Data set: maximum atomic spin moments of crystals that contain bromine

For 11 crystals that contain bromine, we report the maximum atomic spin moments as obtained from calculations with r2SCAN+rVV10, run in VASP. The geometries come from an earlier relaxation with PBE+D3(BJ) and were kept as they were for the present calculations. Unlike the other columns, the mean atomic mass is not calculated in these runs. It is derived from the formula alone. Calculations of this kind do not show whether all of these crystals can actually be made, and some of them exist only on paper.

| crystal | mean atomic mass (u) | max. spin moment of an atom (μB) |
|---|---|---|
| VBiAs2Br2 (Pmm2) | 94.9 | 2.413 |
| CoRuBr6 (P-31m) | 79.9 | 2.398 |
| VBiBr2N2 (Amm2) | 74.6 | 2.127 |
| VAsBr (P3m1) | 68.6 | 1.110 |
| TiIrBr6 (C2) | 89.9 | 0.914 |
| TiBr3 (R-3) | 71.9 | 0.889 |
| Ti2Br3Cl3 (R3) | 55.2 | 0.884 |
| RhRuBr6 (P-31m) | 85.4 | 0.833 |
| VPBr (P6_3mc) | 53.9 | 0.592 |
| MgCuBr3Cl (Cm) | 60.5 | 0.498 |
| ZrTiBr3Cl3 (P31m) | 60.6 | 0.479 |

- The maximum atomic spin moment is largest for VBiAs2Br2, with 2.413 μB, and smallest for ZrTiBr3Cl3, with 0.479 μB.
- In general, the mean atomic mass follows the maximum atomic spin moment: where the maximum atomic spin moment is larger, the mean atomic mass is usually higher too.
- An example that runs the other way is VAsBr, whose maximum atomic spin moment of 1.110 μB is larger than the 0.833 μB of RhRuBr6, while its mean atomic mass, 68.6 u, is lower than the 85.4 u found for RhRuBr6.
- The 3 crystals that contain chlorine have a mean maximum atomic spin moment of 0.620 μB, compared with 1.409 μB for the rest.
- Although the maximum atomic spin moment of TiBr3 is close to that of Ti2Br3Cl3, at 0.889 μB compared with 0.884 μB, the two crystals have clearly different mean atomic masses, 71.9 u for TiBr3 and 55.2 u for Ti2Br3Cl3.